The values of Young's modulus, bulk modulus and Debye temperature in the table come from PBE calculations in CP2K on 12 crystals that contain silver. The mean atomic mass does not come from the calculations but follows from the formula.

```
crystal	structure	Young's modulus (GPa)	bulk modulus (GPa)	mean atomic mass (u)	elastic Debye temperature (K)
AgWO3	cubic perovskite	176.0	221.8	68	383.51
AgPt	P4/mmm	115.3	159.0	151	218.82
LiTa2AgO6	R32	199.1	146.7	57	452.59
AgAuPd6Sn4	P-3m1	61.8	116.6	118	182.88
Ti3Ag	Cu3Au type	45.5	112.4	63	212.10
Al2CuAg	P2/m	78.8	96.2	56	294.22
CrAgS2	R3m	75.9	78.0	56	300.24
AgSe3	Im-3m	77.4	68.4	86	252.89
Ag2O	Pn-3m	13.2	68.2	77	103.88
AgSbS2	R3m	41.5	54.5	73	201.52
Li3Ag	I4/mmm	27.3	25.9	32	235.10
Cs2AgAsCl6	Fm-3m	26.2	25.2	66	176.11
```

The Debye temperature ranges from 103.88 K for Ag2O to 452.59 K for LiTa2AgO6. A higher Debye temperature tends to go with a higher Young's modulus in this set. An exception is CrAgS2, whose Debye temperature of 300.24 K is higher than that of AgPt (218.82 K), while its Young's modulus, 75.9 GPa, is lower than that of AgPt, 115.3 GPa.